Crystals of space group Cc that contain oxygen compared by density, band gap and effective electron mass

For 7 crystals of space group Cc that contain oxygen, the density, band gap and effective electron mass were calculated with PBEsol, using Quantum ESPRESSO 7.5, and the results are collected in the following table. The column of mean atomic mass is obtained from the formula of each crystal rather than from the calculations. As a rule, PBEsol gives band gaps that are smaller than measured.

| crystal | mean atomic mass (u) | density (g/cm³) | band gap (eV) | electron mass (mₑ) |
|---|---|---|---|---|
| SiO2 | 20.0 | 2.167 | 5.6 | 0.55 |
| Na4FeO3 | 24.5 | 2.743 | 0.4 | 0.45 |
| LaScBe2O5 | 31.3 | 4.762 | 4.3 | 1.28 |
| AlInO3 | 38.0 | 4.220 | 2.4 | 0.39 |
| SrGa2O4 | 41.6 | 4.819 | 2.9 | 0.35 |
| BaGa2O4 | 48.7 | 5.147 | 3.0 | 0.36 |
| GaAuO3 | 62.9 | 8.839 | 1.3 | 1.66 |

No clear relation between the mean atomic mass and the effective electron mass is evident in this table. GaAuO3 stands at the upper end of the range, with an effective electron mass of 1.66 mₑ, and SrGa2O4 at the lower end, with 0.35 mₑ.